**Minimum optical phonon frequency, formation energy, maximum zone-centre phonon frequency without LO shift and bulk modulus for a set of crystals of three elements**

For 12 crystals of three elements, we calculated the minimum optical phonon frequency, formation energy, maximum zone-centre phonon frequency without LO shift and bulk modulus with SevenNet-l3i5, using SevenNet 0.13.0. The results are collected in the table.

| crystal | structure | min. optical phonon at Γ (cm⁻¹) | formation energy (eV/atom) | max. phonon at Γ, no LO shift (cm⁻¹) | bulk modulus (GPa) |
|---|---|---|---|---|---|
| Rh3OsB8 | Amm2 | 135 | −0.2662 | 830 | 282.7 |
| HgSiO3 | R32 | −89 | −1.3720 | 775 | 168.1 |
| MnCoB2 | Amm2 | 190 | −0.4001 | 673 | 304.3 |
| MgGeN2 | R-3m | 161 | −0.3673 | 653 | 178.2 |
| Ta2Nb3C5 | C2/m | 76 | −0.5726 | 640 | 307.7 |
| GeSnN2 | R-3m | −108 | 0.5405 | 547 | 212.8 |
| TaVN2 | Imm2 | 109 | −1.0784 | 531 | 265.8 |
| FeCo3B2 | Fmm2 | 65 | −0.3161 | 491 | 239.8 |
| W3Si5Ge | Fmm2 | 67 | −0.2849 | 465 | 222.2 |
| HfSi5Ge6 | C2 | 43 | 0.1381 | 361 | 73.3 |
| Sr2Cd5Ag5 | P-6m2 | 33 | −0.2262 | 179 | 50.6 |
| Ga4BiSb3 | P-4m2 | 38 | −0.0852 | 175 | 24.4 |

With 307.7 GPa, the bulk modulus of Ta2Nb3C5 is the highest in this table. The bulk modulus of Ga4BiSb3, 24.4 GPa, is the lowest. The minimum optical phonon frequency and the bulk modulus tend to move together in this table, although not every pair of crystals follows the pattern.

MgGeN2 and Ta2Nb3C5 go against this tendency. The minimum optical phonon frequency is 161 cm⁻¹ for MgGeN2 and 76 cm⁻¹ for Ta2Nb3C5, so it is higher for MgGeN2, but the bulk modulus of MgGeN2 is lower: 178.2 GPa compared with 307.7 GPa. The tendency is broken once more by HfSi5Ge6 and GeSnN2. Although the minimum optical phonon frequency of HfSi5Ge6 is higher (43 cm⁻¹ against −108 cm⁻¹), the bulk modulus of HfSi5Ge6 is lower, with 73.3 GPa against 212.8 GPa. Among the crystals in the table, 3 contain boron. Their mean bulk modulus is 275.6 GPa, compared with 167.0 GPa for all others.

Look for negative values among the phonon frequencies below. Each one marks an imaginary frequency, and this means the structure is not stable as it stands.